For 6 crystals that contain silicon we calculated the effective electron mass, density, formation energy and volume per atom with PBE in Quantum ESPRESSO 7.5, and the results are in the table below.

```
crystal	electron mass (mₑ)	density (g/cm³)	formation energy (eV/atom)	volume per atom (Å³)
Si3CO8 (P3)	0.57	2.3	-2.244	13.6
SiP2O7 (P6_3/m)	0.54	2.8	-2.281	12.1
Si2GeO6 (C222)	0.55	2.8	-2.367	14.9
Mg2ZnSi3N6 (P31m)	0.27	3.6	-0.709	11.0
SiGeN2O (Cm)	0.45	3.7	-1.075	13.1
Ba3Al3SiGe2H3 (R3)	0.25	4.3	-0.507	21.6
```

There is a rough trend that the effective electron mass is smaller where the formation energy is higher. The trend breaks for Si3CO8 and SiP2O7. Si3CO8 has a formation energy of -2.244 eV/atom and SiP2O7 one of -2.281 eV/atom, yet the effective electron mass is 0.57 mₑ for Si3CO8 and 0.54 mₑ for SiP2O7, so larger for Si3CO8. Calculations like these don't tell us whether all of these crystals can actually be made, and some of them exist only on paper.